Computed effective electron mass and minimum direct gap for crystals that contain chlorine

The table below lists the effective electron mass and minimum direct gap of 6 crystals that contain chlorine, as calculated with PBE+D3 in CP2K. Prior to these calculations, the crystal structures had been relaxed with PBE.

```json
[
  {"crystal": "K4I3Cl (Pm-3m)", "electron mass (mₑ)": 0.368, "minimum direct gap (eV)": 4.047},
  {"crystal": "Na4I3Cl (Pm-3m)", "electron mass (mₑ)": 0.306, "minimum direct gap (eV)": 3.782},
  {"crystal": "Li2Ag2BrCl3 (Pmm2)", "electron mass (mₑ)": 0.368, "minimum direct gap (eV)": 2.462},
  {"crystal": "Na2Ag2BrCl3 (Pmm2)", "electron mass (mₑ)": 0.336, "minimum direct gap (eV)": 2.284},
  {"crystal": "Ag4I3Cl (Pm-3m)", "electron mass (mₑ)": 0.297, "minimum direct gap (eV)": 2.104},
  {"crystal": "Cs2NaAuCl6 (I4/mmm)", "electron mass (mₑ)": 1.799, "minimum direct gap (eV)": 1.127}
]
```

Within this set of crystals, the minimum direct gap gives no reliable indication of the effective electron mass.